# Calculated values of ionisation energy and minimum direct gap for films with (0001) faces

All values in the table below are results of calculations with LDA in CP2K. They give the ionisation energy and minimum direct gap of 9 films with (0001) faces. The crystal structures had previously been relaxed with PBEsol.

<table>
<tr><th>crystal</th><th>crystal structure</th><th>film</th><th>ionisation energy (eV)</th><th>minimum direct gap (eV)</th></tr>
<tr><td>Sc2O3(0001)</td><td>P-3m1</td><td>5.5 Å</td><td>7.525</td><td>3.90</td></tr>
<tr><td>AlGaO3(0001)</td><td>R-3</td><td>13.3 Å</td><td>7.026</td><td>3.70</td></tr>
<tr><td>In2S3(0001)</td><td>R-3c</td><td>8.8 Å</td><td>6.958</td><td>1.69</td></tr>
<tr><td>GaInO3(0001)</td><td>R-3</td><td>18.8 Å</td><td>6.664</td><td>1.61</td></tr>
<tr><td>Ge3N4(0001)</td><td>P6_3/m</td><td>6.2 Å</td><td>6.458</td><td>1.20</td></tr>
<tr><td>Si3N4(0001)</td><td>P6_3/m</td><td>7.3 Å</td><td>6.204</td><td>1.97</td></tr>
<tr><td>InCu3O2(0001)</td><td>R-3m</td><td>6.5 Å</td><td>5.154</td><td>0.96</td></tr>
<tr><td>Y2O3(0001)</td><td>R-3c</td><td>12.5 Å</td><td>3.753</td><td>2.56</td></tr>
<tr><td>K3Sb(0001)</td><td>P6_3/mmc</td><td>5.3 Å</td><td>2.493</td><td>0.62</td></tr>
</table>

A higher ionisation energy goes, as a rule, with a larger minimum direct gap. The tendency does not hold for GaInO3(0001) and Y2O3(0001). With an ionisation energy of 6.664 eV, GaInO3(0001) exceeds Y2O3(0001) (3.753 eV), but the minimum direct gap of GaInO3(0001), 1.61 eV, is smaller than that of Y2O3(0001), 2.56 eV.